**Summary of electron affinity and minimum direct gap for films with (001) faces**

Listed below are 11 films with (001) faces together with their electron affinity and minimum direct gap. Each value comes from a calculation with PBEsol in VASP 6.6.1.

| crystal | crystal structure | film | electron affinity (eV) | minimum direct gap (eV) |
|---|---|---|---|---|
| Li2CO3(001) | C2/c | 5.6 Å | 0.98 | 5.142 |
| LaTaO4(001) | C2/m | 14.2 Å | 2.72 | 3.701 |
| MgGeO2(001) | Pnma | 5.0 Å | 3.04 | 3.443 |
| SiO2(001) | P4_12_12 | 5.2 Å | 4.29 | 3.389 |
| NbAlO4(001) | C2/m | 12.3 Å | 3.60 | 3.382 |
| C(001) | Ia-3 | 8.9 Å, H-capped | 0.92 | 2.502 |
| Ge(001) | diamond | 4.3 Å, H-capped | 3.24 | 2.135 |
| Zr2N2O(001) | – | 8 Å, O at the surface | 3.74 | 2.021 |
| Cu4Au2S3(001) | – | 8 Å, Au at the surface | 3.90 | 0.860 |
| SnO2(001) | – | 8 Å, O at the surface | 6.58 | 0.709 |
| TaInSe2S2(001) | P2_1/c | 12.7 Å | 5.56 | 0.451 |

The minimum direct gap and the electron affinity mostly move in opposite directions. A crystal with a larger minimum direct gap usually has a smaller electron affinity. Comparing MgGeO2(001) with C(001) shows an exception. The minimum direct gap of MgGeO2(001) is larger (3.443 eV against 2.502 eV), while its electron affinity is larger (3.04 eV against 0.92 eV).

Of the crystals in the table, Li2CO3(001) has the largest minimum direct gap, at 5.142 eV, and TaInSe2S2(001) has the smallest, at 0.451 eV. The mean minimum direct gap is 3.112 eV for the 7 crystals that contain oxygen, and 1.487 eV for all the others.